A table of density of states near the Fermi level and net spin moment per atom for crystals that contain chlorine

For 17 crystals that contain chlorine, the following table gives the density of states near the Fermi level and net spin moment per atom as calculated with PBE in VASP 6.6.1.

```
crystal,DOS within 0.2 eV of the Fermi level (states/eV per atom),net moment per atom (μB)
Fe2PCl (P-4m2),0.823,1.016
Mn2NCl (P3m1),0.592,0.910
La2Mn2N3Cl3 (P-6m2),0.203,0.736
Sc2Fe2N3Cl3 (P-6m2),0.703,0.689
Mn2In2N3Cl3 (P-6m2),0.155,0.674
SmY2ClO4 (P4/mmm),0.601,0.625
CsCoCl3 (P6_3/mmc),0.755,0.600
Rb2MnAuCl6 (P-3m1),0.477,0.400
K2MnAuCl6 (P-3m1),0.460,0.400
Sc2MnS4Cl2 (I4/mmm),0.547,0.333
Ni4HCl (P2/m),1.200,0.317
Ce2Br3Cl3 (Pm),1.515,0.250
Cs2MoBr3Cl3 (R3m),0.745,0.222
K2OsBrCl5 (I4mm),0.620,0.222
Rb2MoCl6 (Fm-3m),0.695,0.222
Na2MoBr3Cl3 (R3m),0.604,0.222
Ba2CuI2Cl4 (I4/mmm),0.302,0.049
```

No crystal here goes above the density of states near the Fermi level of Ce2Br3Cl3, which is 1.515 states/eV per atom, or below that of Mn2In2N3Cl3, which is 0.155 states/eV per atom. In this table, the net spin moment per atom and the density of states near the Fermi level show no clear relation to each other. Taking the 6 crystals that contain manganese on their own, their density of states near the Fermi level averages 0.406 states/eV per atom. For the remaining crystals the mean is 0.778 states/eV per atom. These results do not show whether each crystal can be made. Some of them exist only on paper so far.